Overview of minimum direct gap and ionisation energy for single layers

Below are 6 single layers with their minimum direct gap and ionisation energy, as calculated in GPAW 26.7.0 with RPBE. Before these calculations, all structures were relaxed with rev-vdW-DF2.

| crystal | minimum direct gap (eV) | ionisation energy (eV) |
|---|---|---|
| MoO3 | 2.3 | 8.131 |
| WS2 | 1.9 | 5.581 |
| AsN | 1.9 | 4.995 |
| MoTe2 | 1.1 | 4.758 |
| WMoTe4 | 1.1 | 4.661 |
| PbO | 2.8 | 4.243 |

Sorting by ionisation energy does not bring the minimum direct gap into any recognisable order. The mean minimum direct gap is 1.5 eV for the 3 crystals that contain molybdenum and 2.2 eV for all other crystals in the table.